In this example, FLEUR MaX-R8.1 and LDA (VWN) were used to calculate the maximum atomic spin moments for 15 crystals that contain manganese, and the results are collected in the table below. For the geometry, the structures were taken as relaxed earlier with PBEsol. Only the mean atomic mass is not calculated here. It is simply derived from the formula of each crystal.

| crystal | max. spin moment of an atom (μB) | mean atomic mass (u) |
|---|---|---|
| Mn2CoIr (C2/m) | 0.0 | 90.3 |
| MnCoRu2 (P3m1) | 0.0 | 79.0 |
| MnFe3 (P4/mmm) | 2.3 | 55.6 |
| MnCoSi (Pnma) | 2.5 | 47.3 |
| Mn2Fe2Co10NiPd (I4/mmm) | 2.6 | 61.0 |
| MnFeNi9Pd (P4mm) | 3.0 | 62.1 |
| MnFeNiPd (Pmmm) | 3.0 | 69.0 |
| MnIrSi (Pnma) | 3.1 | 91.7 |
| CaMnBi2 (P4/nmm) | 3.6 | 128.2 |
| Mn3Ni2PtSb3 (P3m1) | 3.6 | 93.6 |
| MnSe (NiAs type) | 3.7 | 67.0 |
| Mn2Au3Rh3 (P-4m2) | 3.7 | 126.2 |
| CsMnSb (P4/nmm) | 3.7 | 103.2 |
| MnCo2NiPd12 (I4/mmm) | 3.7 | 94.3 |
| Mn2Pd5Pt (P4/mmm) | 3.8 | 104.6 |

Splitting the table into two groups helps. Those that contain cobalt, 5 crystals in all, average 1.8 μB in maximum atomic spin moment, compared with 3.4 μB for the rest. One trend stands out: when the maximum atomic spin moment is larger, the mean atomic mass is in most cases higher too. Exceptions do occur, such as MnFeNi9Pd compared with Mn2CoIr. With 3.0 μB against 0.0 μB, MnFeNi9Pd has the larger maximum atomic spin moment, but its mean atomic mass (62.1 u) is lower than that of Mn2CoIr (90.3 u). A second exception appears when we compare MnSe with MnIrSi. Of the two, MnSe has the larger maximum atomic spin moment (3.7 μB against 3.1 μB), yet its mean atomic mass is lower than that of MnIrSi (67.0 u against 91.7 u).